Work function, mean nearest-neighbour distance, surface energy and density of states near the Fermi level computed for films with (110) faces

We calculated the work function, mean nearest-neighbour distance, surface energy and density of states near the Fermi level of 10 films with (110) faces with r2SCAN, using the unnamed plane-wave code, and the results are collected in the following table.

```
crystal        crystal structure    film  work function (eV)  mean nearest-neighbour distance (Å)  surface energy (J/m²)  DOS within 0.2 eV of the Fermi level (states/eV per atom)
Li(110)                      bcc   7.3 Å                 3.3                                 2.93                   0.49                                                      0.479
MgNbPt2(110)              P4/mmm  10.1 Å                 4.4                                 2.75                   2.06                                                      0.579
Pt(110)                      fcc   6.9 Å                 5.0                                 2.64                   2.05                                                      1.679
Ru(110)                      fcc  12.0 Å                 4.4                                 2.59                   2.93                                                      1.107
AlCo(110)              CsCl type  10.0 Å                 4.9                                 2.41                   2.45                                                      0.538
Ti2TaBi(110)              P4/mmm  12.3 Å                 4.2                                 2.80                   1.29                                                      0.808
TiRu2Si(110)             Heusler  14.7 Å                 4.3                                 2.54                   2.70                                                      0.279
TaNbRu2(110)              P4/mmm   6.5 Å                 4.6                                 2.65                   2.56                                                      0.731
Au(110)                      fcc  11.4 Å                 5.0                                 2.84                   1.12                                                      0.324
Ag4TeSe5(110)               I4/m   6.2 Å                 5.3                                 2.67                   0.45                                                      0.602
```

Within this set, the surface energy does not vary in any consistent way with the work function. The work function is largest for Ag4TeSe5(110) (5.3 eV) and smallest for Li(110) (3.3 eV).